Comparison of crystals that contain cadmium by formation energy and density

For 8 crystals that contain cadmium, the formation energy and density given below were calculated with PBEsol in GPAW 26.7.0.

| crystal | structure | formation energy (eV/atom) | density (g/cm³) |
|---|---|---|---|
| Cd4GeSn3As8 | C2 | −0.0754 | 5.7 |
| TiCdCo6C2 | P4/mmm | −0.1469 | 8.5 |
| CaCd3Si | P4/nmm | −0.1523 | 6.0 |
| Cd3Ni4Si3 | Pm | −0.2787 | 7.6 |
| LiCdAs | half-Heusler | −0.4632 | 5.3 |
| ZnCd2Br4F2 | Pmmm | −1.2352 | 4.3 |
| CdSnO3 | R3m | −1.2785 | 7.0 |
| La2CdGeO6 | P4/mmm | −2.2155 | 7.1 |

Among these crystals, the formation energy is highest for Cd4GeSn3As8 (−0.0754 eV/atom) and lowest for La2CdGeO6 (−2.2155 eV/atom). No consistent trend links the density to the formation energy here.